This table holds calculated change in volume per atom and substitution energy for 7 hafnium-doped crystals. The method was PBEsol, and the program was Quantum ESPRESSO.

| crystal | crystal structure | defect | change in volume (%) | substitution energy (eV) |
|---|---|---|---|---|
| TiSi2C3 | P3m1 | Hf-doped, cell of 48 atoms | 1.1 | 0.46 |
| Ti3Al | P6_3/mmc | Hf-doped, −2.25% biaxial strain in the (0001) plane, cell of 24 atoms | 0.7 | 0.41 |
| Ti | fcc | Hf-doped, cell of 27 atoms | 1.1 | 0.21 |
| TaNbCr4 | F-43m | Hf-doped, cell of 24 atoms | 0.8 | -0.05 |
| TiPd3 | Cu3Au type | Hf-doped, cell of 32 atoms | 0.9 | -0.86 |
| NbB2 | P6/mmm | Hf-doped, +1.2% biaxial strain in the (0001) plane, cell of 24 atoms | 0.7 | -0.90 |
| InRu | CsCl type | Hf-doped, cell of 32 atoms | 0.0 | -2.35 |

Averaged over the 4 crystals that contain titanium, the change in volume per atom is 1.0 %, against 0.5 % for the rest. Crystals with a larger change in volume per atom mostly have a higher substitution energy as well. The tendency fails for Hf-doped TiPd3 and Hf-doped Ti3Al: change in volume per atom 0.9 % against 0.7 %, substitution energy -0.86 eV against 0.41 eV. The crystal with the larger change in volume per atom, Hf-doped TiPd3, has the lower substitution energy.